## Point defects in crystals that contain germanium and their change in volume per atom and distance to the site's neighbours

Below are the change in volume per atom and distance to the site's neighbours of 8 point defects in crystals that contain germanium. All values were calculated with PBEsol using VASP.

```json
[
  {"crystal": "Si5Ge4Sn3", "crystal structure": "P3m1", "defect": "16.7% Ga", "change in volume (%)": -2.007, "mean distance to neighbours (Å)": 2.49},
  {"crystal": "Mn3Ge", "crystal structure": "P6_3/mmc", "defect": "25% Ga", "change in volume (%)": -0.352, "mean distance to neighbours (Å)": 2.55},
  {"crystal": "Si5Ge2", "crystal structure": "R-3m", "defect": "8.33% Ga", "change in volume (%)": -0.009, "mean distance to neighbours (Å)": 2.39},
  {"crystal": "Co4Si3Ge", "crystal structure": "R3", "defect": "Fe-doped, cell of 32 atoms", "change in volume (%)": 0.138, "mean distance to neighbours (Å)": 2.54},
  {"crystal": "ZnGeAs2", "crystal structure": "I-42d", "defect": "25% Ag, +3% biaxial strain in the (001) plane", "change in volume (%)": 0.444, "mean distance to neighbours (Å)": 2.51},
  {"crystal": "Si3Ge5", "crystal structure": "P3m1", "defect": "16.7% Ga", "change in volume (%)": 0.963, "mean distance to neighbours (Å)": 2.46},
  {"crystal": "Ti4Co7Ge6", "crystal structure": "Im-3m", "defect": "Pt-doped, cell of 34 atoms", "change in volume (%)": 2.101, "mean distance to neighbours (Å)": 2.47},
  {"crystal": "SiGeSn2", "crystal structure": "Pmm2", "defect": "25% Sb", "change in volume (%)": 3.555, "mean distance to neighbours (Å)": 2.75}
]
```

None of the other crystals reaches the distance to the site's neighbours of SiGeSn2 with 25% Sb, which is 2.75 Å, and none goes below that of Si5Ge2 with 8.33% Ga, which is 2.39 Å. Across these crystals, the change in volume per atom does not follow the distance to the site's neighbours in any obvious direction.